This table summarises the mean nearest-neighbour distance, density and band gap of 11 crystals of space group Pm. Each value comes from an r2SCAN calculation run in VASP 6.6.1.

```
crystal       mean nearest-neighbour distance (Å)  density (g/cm³)  band gap (eV)
Si2SnN4                                     1.769            4.493          2.664
HfW2SnO10                                   1.892            7.616          2.060
Si4GePbN8                                   1.769            5.095          2.017
ZnAl2GeN4                                   1.868            4.715          2.001
GaAl3As4                                    2.454            4.092          1.598
Al2Ga2Sb2AsP                                2.471            4.458          0.155
PdPtSi2                                     2.426            9.927          0.000
Ta3Nb3CN5                                   2.085           10.821          0.000
NbPt2Mo                                     2.760           15.229          0.000
HfTiV2Si4                                   2.461            6.313          0.000
Ta2W2Si5Ge3                                 2.661           10.352          0.000
```

Although the mean nearest-neighbour distance of GaAl3As4 (2.454 Å) is close to that of Al2Ga2Sb2AsP (2.471 Å), their band gap differs markedly: 1.598 eV against 0.155 eV. Sorting the table by mean nearest-neighbour distance shows the band gap generally decreasing, with some exceptions. Compare Al2Ga2Sb2AsP with PdPtSi2: the former has the larger mean nearest-neighbour distance, at 2.471 Å against 2.426 Å, but its band gap of 0.155 eV is larger than the 0.000 eV of PdPtSi2. The mean band gap is 1.671 eV among the 4 crystals that contain nitrogen and 0.545 eV among the rest.